# Table of films that contain indium: band gap and electron affinity

Below, the band gap and electron affinity of 14 films that contain indium are shown. These values were obtained from LDA calculations in CP2K 2026.2. A separate method, r2SCAN, was used earlier to relax the structures.

| crystal | crystal structure | film | band gap (eV) | electron affinity (eV) |
|---|---|---|---|---|
| In5AsP3N(010) | Imm2 | 8.2 Å | 0.26 | 4.8 |
| In2O3(010) | Pbcn | 8.3 Å | 0.33 | 6.4 |
| Al2InP3(100) | Imm2 | 5.9 Å | 0.54 | 5.1 |
| In5Sb2As3(100) | I-4m2 | 8.9 Å | 0.55 | 4.2 |
| Sc4InN5(010) | Immm | 6.8 Å | 0.63 | 3.6 |
| Ga3In2SbAs4(11-20) | R3m | 8.4 Å | 0.91 | 4.0 |
| CuInS2(110) | I-42d | 5.8 Å | 0.91 | 4.5 |
| YSc2InN4(100) | I4/mmm | 9.3 Å | 0.92 | 3.2 |
| ScAl2InN4(11-20) | P3m1 | 5.0 Å | 0.97 | 3.9 |
| Al2GaInSb4(010) | Cm | 4.4 Å | 1.21 | 4.0 |
| GaInAsN(11-20) | R3m | 3.6 Å | 1.34 | 4.0 |
| Al2GaInN4(010) | Cm | 8.1 Å | 1.49 | 4.3 |
| AlGa2In2P5(11-20) | R3m | 4.0 Å | 1.88 | 3.9 |
| GaInF6(11-20) | R-3 | 12.9 Å | 2.99 | 7.0 |

Of all entries, the band gap of GaInF6(11-20) is largest (2.99 eV). That of In5AsP3N(010) is smallest (0.26 eV). Between band gap and electron affinity, no clear connection appears in this table.